Computed values: mean nearest-neighbour distance, formation energy and density of crystals of two elements

In this example, MACE and MACE-MPA-0 were used to calculate the mean nearest-neighbour distance, formation energy and density for 11 crystals of two elements, and the results are collected in the table below. Unlike the other columns, the mean atomic mass comes from the formula alone, not from the calculations.

| crystal | structure | mean nearest-neighbour distance (Å) | formation energy (eV/atom) | density (g/cm³) | mean atomic mass (u) |
|---|---|---|---|---|---|
| AuO2 | rutile | 2.0537 | -0.03 | 10.3 | 76 |
| Ni5Si3 | Cmmm | 2.3567 | -0.49 | 7.1 | 47 |
| Si3Ge5 | Cm | 2.4097 | 0.09 | 4.0 | 56 |
| Zr4O | Pm-3m | 2.4687 | -1.13 | 6.7 | 76 |
| Fe2Ni3 | Immm | 2.4968 | -0.05 | 8.4 | 58 |
| CuMo2 | fluorite | 2.5109 | 0.93 | 8.7 | 85 |
| Fe3As | Cu3Au type | 2.5804 | 0.01 | 8.3 | 61 |
| AlPd | P2_13 | 2.5953 | -0.92 | 7.6 | 67 |
| SrO | NiAs type | 2.5986 | -2.79 | 4.9 | 52 |
| Ta2Sn | P6_3/mmc | 2.7992 | 0.13 | 14.0 | 160 |
| Cd7Ge | P4/mmm | 3.1525 | 0.06 | 8.0 | 107 |

Next, compare density and mean atomic mass. In this table, a higher density usually goes along with a higher mean atomic mass. Not every pair follows it. Compare Fe2Ni3 and Zr4O: the density of Fe2Ni3 is 8.4 g/cm³, that of Zr4O is 6.7 g/cm³, but for the mean atomic mass we find 58 u for Fe2Ni3 and 76 u for Zr4O, so the mean atomic mass of Fe2Ni3 is lower. Compare the volumes per atom: 18.96 Å³ for Zr4O and 11.34 Å³ for Fe2Ni3. This explains why Zr4O is the less dense crystal even though its atoms are heavier, because density is mean atomic mass divided by volume per atom. The highest density belongs to Ta2Sn, at 14.0 g/cm³. At the other end sits Si3Ge5, whose density of 4.0 g/cm³ is the lowest in the table.